# Substitution energy and maximum gap near the Fermi level of point defects in crystals that contain germanium

Here we look at 15 point defects in crystals that contain germanium. For each one, PBEsol calculations in GPAW 26.7.0 gave the substitution energy and maximum gap near the Fermi level shown in the table.

| crystal | crystal structure | defect | substitution energy (eV) | max. gap near the Fermi level (eV) |
|---|---|---|---|---|
| Mg3ZnGe2O8 | R-3m | Si-doped, cell of 28 atoms | -2.8 | 2.610 |
| Si2GeN4 | Imma | O-doped, cell of 28 atoms | -0.8 | 1.740 |
| GeBi2Te4 | – | Ti-doped, sheet, cell of 28 atoms | -0.7 | 0.294 |
| ZnCu2GeSe4 | I-4 | Al-doped, cell of 32 atoms | 0.0 | 0.219 |
| SiGe | Imm2 | Sn-doped, cell of 32 atoms | 0.4 | 0.298 |
| Si2Ge | Cm | Ga-doped, cell of 24 atoms | 0.5 | 0.252 |
| PtGeSe2S2 | – | I-doped, sheet, cell of 36 atoms | 0.6 | 0.950 |
| CsGeBr3 | R3m | Bi-doped, cell of 35 atoms | 0.8 | 0.375 |
| Si5Ge | I-4m2 | B-doped, cell of 30 atoms | 0.9 | 0.367 |
| Si3Ge2 | C2/m | Sb-doped, cell of 30 atoms | 0.9 | 0.309 |
| Ge2PBr | – | Si-doped, sheet, cell of 32 atoms | 1.1 | 0.920 |
| BeGeP2 | I-42d | B-doped, cell of 32 atoms | 1.2 | 0.483 |
| Sr2GeS4 | P2_1/m | Lu-doped, cell of 28 atoms | 1.6 | 1.086 |
| GeSnO4 | Pmn2_1 | In-doped, cell of 24 atoms | 2.4 | 1.112 |
| GeO2 | P4_2/mnm | N-doped, cell of 24 atoms | 4.3 | 0.656 |

There is no clear tendency between maximum gap near the Fermi level and substitution energy among these crystals. The maximum gap near the Fermi level ranges from 0.219 eV for Al-doped ZnCu2GeSe4 up to 2.610 eV for Si-doped Mg3ZnGe2O8. Mean maximum gap near the Fermi level: 1.459 eV for the 3 crystals that contain oxygen, 0.608 eV for all others.

The defects are neutral, and their energies are for atoms exchanged with the pure elements.